Computed elastic constant C11 and effective electron mass of crystals that contain lithium

The unnamed code was used to compute the elastic constant C11 and effective electron mass of 10 crystals that contain lithium with PBE. The table collects the results. One column needs no calculation. The mean atomic mass comes straight from the formula.

| crystal | mean atomic mass (u) | C11 (GPa) | electron mass (mₑ) |
|---|---|---|---|
| LiAgS (I4/mmm) | 49.0 | 44 | 0.4 |
| LiInAg6O4 (R-3m) | 69.4 | 68 | 0.3 |
| LiAg3O2 (R-3m) | 60.4 | 72 | 2.7 |
| LiBiO3 (R-3) | 52.8 | 154 | 0.4 |
| LiTaO3 (R3c) | 47.2 | 219 | 1.1 |
| Na3LiNb2Sb2O12 (R3) | 34.9 | 251 | 0.5 |
| Li2TaSbO6 (R-3) | 41.3 | 271 | 0.6 |
| Li2TaAsO6 (R3) | 36.6 | 283 | 0.7 |
| Li2TaAsO6 (R-3) | 36.6 | 298 | 0.7 |
| Li2TaPO6 (R-3) | 32.2 | 340 | 1.2 |

In most cases, the crystal with the higher elastic constant C11 has the lower mean atomic mass. The tendency does not hold for LiAg3O2 and LiAgS. With 72 GPa against 44 GPa, LiAg3O2 has the higher elastic constant C11, but with 60.4 u against 49.0 u, its mean atomic mass is higher. Keep in mind that a calculated crystal is not always a real one. These results do not show whether each can be made, and some exist only on paper.